Table of distance to the site's neighbours and substitution energy for point defects in crystals that contain tin

Calculations with r2SCAN+D3(BJ)-ATM in the unnamed plane-wave code supplied the distance to the site's neighbours and substitution energy shown below for 9 point defects in crystals that contain tin.

```
crystal     crystal structure                      defect  mean distance to neighbours (Å)  substitution energy (eV)
CdSnO3                   Pnma  Ga-doped, cell of 40 atoms                            2.007                       1.9
SnO2                 P4_2/mnm   N-doped, cell of 48 atoms                            2.106                       4.6
Si2GeSnC2                Imm2  Sb-doped, cell of 30 atoms                            2.114                       2.5
GeSnO4                   Cmmm  Bi-doped, cell of 24 atoms                            2.165                       3.2
CdCu2SnSe4              I-42m  Ge-doped, cell of 32 atoms                            2.416                       0.3
Cu2ZnSnS4                 I-4  Cd-doped, cell of 32 atoms                            2.493                       0.4
Ga4SnSb2Te              I-42m  Se-doped, cell of 32 atoms                            2.607                      -0.3
Sn4As3P                 Pm-3m  Sb-doped, cell of 32 atoms                            2.846                       0.2
Ca3SnO                  Pm-3m  Ge-doped, cell of 40 atoms                            3.350                       0.4
```

No crystal in the table exceeds the substitution energy of N-doped SnO2, which is 4.6 eV, and none falls below that of Se-doped Ga4SnSb2Te, which is -0.3 eV. On the whole, the distance to the site's neighbours is smaller where the substitution energy is higher.

Compared with Ga-doped CdSnO3, Bi-doped GeSnO4 has the higher substitution energy (3.2 eV against 1.9 eV) and yet the larger distance to the site's neighbours (2.165 Å against 2.007 Å). Among the entries, 4 crystals contain oxygen. Their mean substitution energy is 2.5 eV, while that of the others is 0.6 eV.